# Calculated effective hole mass and density of crystals that contain tin

The table below lists the effective hole mass and density of 10 crystals that contain tin. I calculate all values with r2SCAN+D3(BJ) in VASP.

```
crystal     structure  hole mass (mₑ)  density (g/cm³)
Sn4TeS7          P3m1            0.52              4.8
Sn3Se2S4          P-1            0.81              4.9
SiSn3Se4S4      P-3m1            0.52              4.9
TiSn3Se4S4      P-3m1            0.55              5.0
ZrSnSe3S         P3m1            0.97              5.3
AlSnTe3         P-31m            0.53              5.4
SnSe2          P6_3mc            1.18              5.8
SnF4             C2/c            1.72              5.9
MgZnSn2O6          R3            2.04              6.3
W2SnSe2S4          Cm            0.93              6.9
```

The density and the effective hole mass mostly go together. A higher density usually comes with a larger effective hole mass. Compare AlSnTe3 with Sn3Se2S4. The density is 5.4 g/cm³ for AlSnTe3 and 4.9 g/cm³ for Sn3Se2S4. The effective hole mass is 0.53 mₑ and 0.81 mₑ. So AlSnTe3 has the higher density and yet the smaller effective hole mass. W2SnSe2S4 has the highest density in the table, 6.9 g/cm³, and Sn4TeS7 the lowest, 4.8 g/cm³.